Calculated formation energy, mean nearest-neighbour distance and minimum direct gap for crystals of space group Cmm2 that contain nitrogen

For 6 crystals of space group Cmm2 that contain nitrogen, the formation energy, mean nearest-neighbour distance and minimum direct gap were calculated at the PBE+D3(BJ) level using VASP. The results are collected in the following table. The mean atomic mass follows from the formula alone and is not computed.

```
crystal     formation energy (eV/atom)  mean nearest-neighbour distance (Å)  minimum direct gap (eV)  mean atomic mass (u)
B2AsN                            0.111                                1.586                     0.34                 27.64
HfTi3N4Cl4                      -1.697                                2.158                     0.81                 43.33
ZrTi3N4Cl4                      -1.675                                2.163                     0.82                 36.05
B2PN                            -0.234                                1.559                     0.91                 16.65
Ti3SnN4Cl4                      -1.236                                2.149                     1.25                 38.34
ScB7N8                          -0.958                                1.484                     2.27                 14.54
```

Crystals with a higher formation energy tend to have a smaller mean nearest-neighbour distance. Compare B2AsN and ScB7N8: the formation energy is 0.111 eV/atom for B2AsN and -0.958 eV/atom for ScB7N8, so B2AsN has the higher formation energy. Its mean nearest-neighbour distance, however, is larger: 1.586 Å against 1.484 Å.

The formation energy ranges from -1.697 eV/atom for HfTi3N4Cl4 to 0.111 eV/atom for B2AsN. For the 3 entries that contain chlorine, the formation energy averages -1.536 eV/atom. For all other entries it averages -0.360 eV/atom.